The transverse speed of sound and elastic constant C11 listed here for 11 crystals that contain selenium are calculated values (PBEsol, Quantum ESPRESSO 7.5).

| crystal | structure | transverse speed of sound (km/s) | C11 (GPa) |
|---|---|---|---|
| LaSe | rock salt | 2.271 | 196.1 |
| TlAgSe2 | I-42d | 1.367 | 58.7 |
| Mg3Se2S | I-4m2 | 2.331 | 78.0 |
| CdSe | zinc blende | 1.654 | 63.6 |
| CdSe | wurtzite | 1.624 | 72.9 |
| Ba3GeSe4 | Pm-3m | 2.079 | 102.0 |
| ZnHgSe2 | P-4m2 | 1.680 | 86.5 |
| RuSe2 | Pa-3 | 3.526 | 348.6 |
| HgCdSe2 | R3m | 1.464 | 77.1 |
| Hg6Te3Se2S | P3m1 | 1.275 | 63.2 |
| AlCd2CuSe4 | I-4 | 1.979 | 80.0 |

No crystal in the table exceeds RuSe2 in transverse speed of sound (3.526 km/s), and none falls below Hg6Te3Se2S (1.275 km/s). Sorting by elastic constant C11 roughly sorts by transverse speed of sound as well, with higher transverse speeds of sound mostly among crystals of higher elastic constant C11. An exception: Ba3GeSe4 has a higher elastic constant C11 than Mg3Se2S (102.0 GPa against 78.0 GPa), yet its transverse speed of sound is lower (2.079 km/s against 2.331 km/s). The 3 crystals that contain mercury have a mean transverse speed of sound of 1.473 km/s, the others one of 2.104 km/s.